Below are 14 films that contain phosphorus with their band gap, electron affinity and ionisation energy. Each value was calculated in VASP 6.6.1 with LAK. Structure relaxation was done with r2SCAN prior to the calculations listed here.

| crystal | crystal structure | film | band gap (eV) | electron affinity (eV) | ionisation energy (eV) |
|---|---|---|---|---|---|
| BaCd2P2(10-11) | P-3m1 | 6.9 Å | 1.67 | 2.11 | 3.780 |
| CaCd2P2(11-20) | P-3m1 | 8.5 Å | 1.24 | 3.38 | 4.621 |
| In3SbAsP(100) | Imm2 | 4.4 Å | 1.33 | 3.57 | 4.901 |
| Al3AsPN(010) | Imm2 | 7.4 Å | 1.23 | 3.72 | 4.955 |
| HgP4(010) | P2_1/c | 15.6 Å | 0.90 | 4.33 | 5.233 |
| Al2PN(11-20) | R3m | 8.7 Å | 1.38 | 3.88 | 5.261 |
| OsP2(010) | Pnnm | 5.9 Å | 0.52 | 4.81 | 5.332 |
| In3As2P(100) | Imm2 | 8.5 Å | 1.50 | 3.84 | 5.334 |
| GaBP2(11-20) | R3m | 7.1 Å | 1.19 | 4.50 | 5.696 |
| GaP(110) | zinc blende | 9.6 Å | 1.58 | 4.15 | 5.726 |
| Al2GaIn2P5(11-20) | R3m | 6.0 Å | 1.08 | 4.68 | 5.758 |
| GaInP2(11-20) | P3m1 | 8.0 Å | 2.18 | 3.60 | 5.775 |
| Al3GaInP5(11-20) | R3m | 5.9 Å | 1.00 | 4.82 | 5.822 |
| AlPO4(110) | C222_1 | 5.1 Å | 6.55 | 2.30 | 8.856 |

The electron affinity is largest for Al3GaInP5(11-20) and smallest for BaCd2P2(10-11). The values are 4.82 eV and 2.11 eV. Sorting by electron affinity roughly reverses the order by band gap. Crystals with a larger electron affinity mostly have a smaller band gap. Compare GaP(110) and CaCd2P2(11-20). GaP(110) has the larger electron affinity, 4.15 eV against 3.38 eV. But its band gap is larger, 1.58 eV against 1.24 eV.